**Crystals that contain fluorine: minimum direct gap and effective electron mass**

Each row of the table is one of 13 crystals that contain fluorine. The columns give the minimum direct gap and effective electron mass. All entries were obtained with r2SCAN+rVV10 in the unnamed code.

```
crystal          structure  minimum direct gap (eV)  electron mass (mₑ)
PbH22C16Br6N2F2        P-1                      1.3                 2.5
SnPbF4              P4/nmm                      3.8                 0.6
Sr2GeSnF8             P4mm                      4.1                 0.7
Ta2PtP3F3               Cm                      0.8                 0.5
SnH22C16Br6N2F2        P-1                      2.5                 2.5
PH2C8OF3               P-1                      1.6                 3.2
InF              rock salt                      1.0                 0.2
SiH22C16Br6N2F2        P-1                      2.8                 2.2
ZnPb2F6             I4/mmm                      4.7                 0.8
SrGeF6               Fm-3m                      7.2                 0.6
CsF              rock salt                      6.1                 0.6
Ba2GeSnF8             P4mm                      3.9                 0.7
Sc2Cl3F3             P-6m2                      2.5                 1.5
```

No clear tendency links the effective electron mass to the minimum direct gap here. The 4 crystals that contain carbon have a mean effective electron mass of 2.6 mₑ. The others have a mean of 0.7 mₑ. The effective electron mass ranges from 0.2 mₑ for InF to 3.2 mₑ for PH2C8OF3.